**Band gaps for crystals that contain oxygen**

Here we look at 14 crystals that contain oxygen. Their band gaps were calculated with PBE+U, using Quantum ESPRESSO, and are collected in the table. Before these calculations, the structures were relaxed with a different method, r2SCAN. The mean atomic mass is not a result of the calculations. It follows directly from the chemical formula. Whether all of these crystals can be made is not something such calculations reveal. Some have only been studied on paper.

| crystal | mean atomic mass (u) | band gap (eV) |
|---|---|---|
| MgZnSi2O6 (C2/c) | 24.2 | 4.313 |
| MgTi2ZnO6 (C2/c) | 28.1 | 3.864 |
| ZrTiPb2O6 (Amm2) | 64.9 | 2.857 |
| Ba2TiSnO6 (Fm-3m) | 53.7 | 2.752 |
| MgZnGe2O6 (C2/c) | 33.1 | 2.557 |
| ZrTiPb2O6 (P4mm) | 64.9 | 2.508 |
| CaTi2PbO6 (P4/mmm) | 43.9 | 2.275 |
| CaGeO3 (Pnma) | 32.1 | 2.274 |
| SrTi2PbO6 (P4/mmm) | 48.7 | 2.252 |
| BaTi2PbO6 (P4/mmm) | 53.6 | 2.217 |
| ZrTiPb2O6 (P4/mmm) | 64.9 | 2.147 |
| HfTiPb2O6 (P4/mmm) | 73.7 | 2.133 |
| MgSc2PbO6 (Imm2) | 41.7 | 0.590 |
| CaMnO3 (Pnma) | 28.6 | 0.437 |

Knowing the mean atomic mass of a crystal here tells us little about its band gap. The band gap decreases steadily down the group: CaTi2PbO6 2.275 eV, SrTi2PbO6 2.252 eV, BaTi2PbO6 2.217 eV.